## Minimum direct gap, effective electron mass and mean nearest-neighbour distance for a set of crystals that contain sodium

The minimum direct gap, effective electron mass and mean nearest-neighbour distance in this table were calculated for 11 crystals that contain sodium with LDA. The calculations were run in CP2K.

```
crystal               minimum direct gap (eV)  electron mass (mₑ)  mean nearest-neighbour distance (Å)
NaBiO3 (R3c)                              0.6               0.517                                2.125
Na2Se (antifluorite)                      2.0               0.216                                2.887
NaInO2 (R-3m)                             2.2               0.282                                2.242
Na2ZnSe2 (Ibam)                           1.8               0.167                                2.606
NaLaTe2 (R-3m)                            1.9               0.385                                3.189
Na2CaSe2 (Ibam)                           2.0               0.261                                2.777
NaNO3 (R-3c)                              3.3               2.506                                1.467
NaScO2 (R-3m)                             4.8               1.057                                2.168
NaSbF6 (Fm-3m)                            4.6               0.833                                1.945
Na2CdSe2 (Ibam)                           1.2               0.155                                2.715
NaSbO3 (R-3)                              2.8               0.376                                2.054
```

Taken as a whole, the table shows a tendency for the effective electron mass to be smaller in crystals whose mean nearest-neighbour distance is larger. Not every pair follows the pattern. For NaLaTe2 and Na2ZnSe2, the mean nearest-neighbour distances are 3.189 Å and 2.606 Å, so NaLaTe2 has the larger mean nearest-neighbour distance, yet the effective electron masses are 0.385 mₑ and 0.167 mₑ, and the effective electron mass of NaLaTe2 is the larger one. Among these crystals, NaNO3 has the largest effective electron mass, at 2.506 mₑ, and Na2CdSe2 the smallest, at 0.155 mₑ.